This table collects PBE results for the band gaps of 9 crystals that contain gallium. I performed the calculations with SIESTA 5.4.2. The geometries come from an earlier relaxation with r2SCAN, not from the method used for the properties. Note on the mass column: these values follow from the formulas and were not computed.

```
crystal	band gap (eV)	mean atomic mass (u)
AlGaO3 (Cc)	3.37	29
AlGaBN3 (P3m1)	2.88	25
YGa2BN4 (P3m1)	1.78	37
Sc2Al2Ga2InN7 (Imm2)	1.22	35
Sc3GaN4 (P4/mmm)	0.23	33
Y3GaC (Pm-3m)	0.00	70
Cs2GaAuI6 (P4/mmm)	0.00	129
MnGaTe2I (P2/m)	0.00	101
YGa2 (P6/mmm)	0.00	76
```

I find a mean band gap of 2.49 eV for the 3 crystals that contain aluminium, and of 0.34 eV for all others. A larger band gap mostly goes along with a lower mean atomic mass in this set. Compare YGa2BN4 and Sc3GaN4. The band gap of YGa2BN4 is larger (1.78 eV against 0.23 eV), but its mean atomic mass is higher (37 u against 33 u), contrary to the tendency.